This table covers 11 films that contain gallium. For each, the electron affinity, surface energy and ionisation energy were computed with PBEsol. SIESTA was used.

| crystal | crystal structure | film | electron affinity (eV) | surface energy (J/m²) | ionisation energy (eV) |
|---|---|---|---|---|---|
| GaInTl2Se4(110) | P2/m | 10.2 Å | 4.786 | 0.28 | 4.9 |
| GaAgSeS(010) | Cc | 4.1 Å | 3.625 | 0.36 | 6.1 |
| GaAgSe2(110) | I-42d | 6.4 Å | 4.299 | 0.38 | 5.7 |
| GaInP2(11-20) | R3m | 4.0 Å | 3.620 | 0.60 | 5.5 |
| GaAgO2(110) | I-42d | 3.6 Å | 4.361 | 0.68 | 6.2 |
| Al3Ga2SbAs4(11-20) | R3m | 8.2 Å | 4.100 | 0.70 | 5.0 |
| Li2AlGa2As(11-20) | P3m1 | 4.3 Å | 3.315 | 0.78 | 3.4 |
| Ga4InP5(11-20) | R3m | 7.8 Å | 4.023 | 0.81 | 5.2 |
| GaAlAs2(11-20) | R3m | 6.0 Å | 4.933 | 0.82 | 5.2 |
| AlGaO3(001) | C2/m | 11.1 Å | 4.849 | 1.54 | 6.7 |
| Ga3InN4(010) | Cm | 6.5 Å | 4.249 | 1.66 | 5.6 |

At the top of the range in surface energy stands Ga3InN4(010), with 1.66 J/m². At the bottom stands GaInTl2Se4(110), with 0.28 J/m². Between surface energy and electron affinity, no clear connection appears in this table. If only the 3 crystals that contain selenium are taken, the mean surface energy is 0.34 J/m². For the others, the mean is 0.95 J/m².